# Crystals that contain lanthanum: product of resistivity and mean free path, electron mean free path at 300 K and minimum optical phonon frequency

Here you will find 10 crystals that contain lanthanum with their product of resistivity and mean free path, electron mean free path at 300 K and minimum optical phonon frequency, each value calculated using PBEsol as implemented in the unnamed plane-wave code.

<table>
<tr><th>crystal</th><th>structure</th><th>resistivity × mean free path (×10⁻¹⁶ Ω m²)</th><th>electron mean free path at 300 K (nm)</th><th>min. optical phonon at Γ (cm⁻¹)</th></tr>
<tr><td>La2InSi</td><td>Amm2</td><td>19.026</td><td>2.38</td><td>80</td></tr>
<tr><td>LaZnSi</td><td>P6_3/mmc</td><td>15.593</td><td>3.42</td><td>102</td></tr>
<tr><td>La3SnO</td><td>Pm-3m</td><td>10.766</td><td>3.56</td><td>96</td></tr>
<tr><td>La3ScO</td><td>Pm-3m</td><td>12.974</td><td>5.38</td><td>85</td></tr>
<tr><td>LaGa3Pt</td><td>I4mm</td><td>14.922</td><td>6.07</td><td>65</td></tr>
<tr><td>La3MgO</td><td>Pm-3m</td><td>12.315</td><td>6.13</td><td>76</td></tr>
<tr><td>LaCu2</td><td>P6/mmm</td><td>10.978</td><td>6.47</td><td>122</td></tr>
<tr><td>La3InO</td><td>Pm-3m</td><td>17.232</td><td>8.21</td><td>88</td></tr>
<tr><td>LaIn3</td><td>Cu3Au type</td><td>11.812</td><td>8.39</td><td>74</td></tr>
<tr><td>LaRu2Ge2</td><td>I4/mmm</td><td>16.284</td><td>9.56</td><td>105</td></tr>
</table>

The minimum optical phonon frequency spans a range from 65 cm⁻¹ for LaGa3Pt up to 122 cm⁻¹ for LaCu2, which mark the lowest and highest values in the set. The electron mean free path at 300 K does not appear to depend in any clear way on the minimum optical phonon frequency for these crystals.